Notes on Fermi velocity and density of states at the Fermi level in crystals that contain titanium

The table lists Fermi velocity and density of states at the Fermi level for 8 crystals that contain titanium, all calculated with LDA in FLEUR. These calculations use geometries relaxed earlier with PBEsol.

| crystal | mean Fermi velocity (×10⁵ m/s) | DOS at the Fermi level (states/eV per atom) |
|---|---|---|
| TiTaGe2 (Amm2) | 6.142 | 0.45 |
| TiNbGe2 (Amm2) | 5.486 | 0.47 |
| TiGe (P4/nmm) | 4.413 | 0.63 |
| ZrTiGe2 (P-6m2) | 3.463 | 0.92 |
| TiCoCu2 (P4mm) | 3.409 | 0.47 |
| TiNi (P4/nmm) | 2.084 | 1.13 |
| TiCo (P4/nmm) | 1.594 | 1.59 |
| Ti3Ag (Cu3Au type) | 1.579 | 2.16 |

TiTaGe2 has the highest Fermi velocity, at 6.142 ×10⁵ m/s. Ti3Ag has the lowest, at 1.579 ×10⁵ m/s. In crystals whose Fermi velocity is higher, the density of states at the Fermi level is mostly lower.

Against the trend, TiGe has a density of states at the Fermi level of 0.63 states/eV per atom, higher than the 0.47 states/eV per atom of TiCoCu2, even though its Fermi velocity of 4.413 ×10⁵ m/s is higher than the 3.409 ×10⁵ m/s of TiCoCu2. Mean Fermi velocity: 4.876 ×10⁵ m/s for the 4 crystals that contain germanium, 2.167 ×10⁵ m/s for the rest.